Table of mean nearest-neighbour distance and density for crystals of space group P4/mmm

This table collects calculated mean nearest-neighbour distance and density for 12 crystals of space group P4/mmm. The method throughout is PET-OMAD-S, and the program is UPET. The mean atomic mass is not a result of the calculations. It follows directly from the chemical formula.

```
crystal     mean atomic mass (u)  mean nearest-neighbour distance (Å)  density (g/cm³)
TiZn2Ir                       93                                 2.61           10.941
ZnCdTe2                      108                                 2.92            7.189
Cs2SnPbBr6                   107                                 3.13            4.524
Hg3PbTe3Se                   159                                 2.97            9.552
GeSn3Se4                      93                                 2.87            6.140
Li2InSb                       63                                 2.94            5.273
TlCu4Se3                      87                                 2.53            7.782
Zn2AlNi3                      56                                 2.47            7.971
Ti2FeRe                       84                                 2.61           10.259
Sr3ZrTi2O9                    40                                 2.12            5.222
LiNb2BiO6                     50                                 2.15            6.497
NaLiSc2S4                     31                                 2.54            2.902
```

- Among these crystals the mean nearest-neighbour distance is largest for Cs2SnPbBr6 and smallest for Sr3ZrTi2O9, with values of 3.13 Å and 2.12 Å.
- The mean atomic mass and the mean nearest-neighbour distance tend to go together here. Where the mean atomic mass is higher, the mean nearest-neighbour distance is mostly larger as well.
- One exception is TiZn2Ir. Its mean atomic mass is higher than that of Li2InSb (93 u against 63 u), yet its mean nearest-neighbour distance is smaller (2.61 Å against 2.94 Å).